This table holds calculated density and mean nearest-neighbour distance of 21 crystals of space group R-3m. Method: PBEsol, program: VASP. Mean atomic mass is fixed by the formula, so it is not a result of these calculations. Some of these crystals exist only on paper. Calculations like these do not tell whether all of them can be made.

| crystal | mean atomic mass (u) | density (g/cm³) | mean nearest-neighbour distance (Å) |
|---|---|---|---|
| K | 39.10 | 0.9 | 4.619 |
| AlTl | 115.68 | 8.3 | 3.140 |
| Mg3ZnTe4 | 81.09 | 5.4 | 2.910 |
| LiAuBr2 | 90.93 | 6.9 | 2.783 |
| Cd4SnSe3S2 | 86.94 | 6.6 | 2.775 |
| Pd | 106.42 | 12.1 | 2.728 |
| Zn4As3 | 69.47 | 6.6 | 2.557 |
| RbKSn2O3 | 58.57 | 4.4 | 2.327 |
| Zr2Hf2CN3 | 74.18 | 10.4 | 2.270 |
| AlCo3SnS2 | 55.23 | 6.5 | 2.256 |
| Hf4CN3 | 96.00 | 13.8 | 2.250 |
| Zr2Hf2NbN5 | 70.24 | 10.3 | 2.231 |
| Au2BrO3 | 86.97 | 8.8 | 2.193 |
| Sc4AlN5 | 27.68 | 4.3 | 2.188 |
| RbKMn2O3 | 40.35 | 2.9 | 2.186 |
| Zr3Hf3N8 | 65.80 | 8.3 | 2.115 |
| Au2C3I | 92.81 | 9.8 | 2.109 |
| MnNiO2 | 36.41 | 6.4 | 2.105 |
| NaCrO2 | 26.75 | 4.4 | 2.093 |
| ZnNi4O5 | 38.01 | 7.1 | 2.070 |
| GaInO2 | 54.14 | 7.1 | 2.066 |

Density ranges from 0.9 g/cm³ for K to 13.8 g/cm³ for Hf4CN3. The density and the mean atomic mass tend to rise together: a higher density mostly comes with a higher mean atomic mass. ZnNi4O5 does not fit this trend. Its density is higher than that of Mg3ZnTe4 (7.1 g/cm³ against 5.4 g/cm³), yet its mean atomic mass is lower (38.01 u against 81.09 u). More room per atom explains why Mg3ZnTe4 is less dense than ZnNi4O5 even with heavier atoms: the volume per atom is 25.032 Å³ for Mg3ZnTe4 and 8.952 Å³ for ZnNi4O5. The tendency also fails for Zr2Hf2NbN5 and LiAuBr2. With 10.3 g/cm³ against 6.9 g/cm³, Zr2Hf2NbN5 has the higher density, while its mean atomic mass is lower: 70.24 u against 90.93 u. Although the atoms of LiAuBr2 are heavier than those of Zr2Hf2NbN5, LiAuBr2 is less dense. The reason is volume per atom: 21.799 Å³ for LiAuBr2, 11.352 Å³ for Zr2Hf2NbN5. Averaged over the 3 crystals that contain potassium, the density is 2.7 g/cm³. The remaining crystals average 8.0 g/cm³.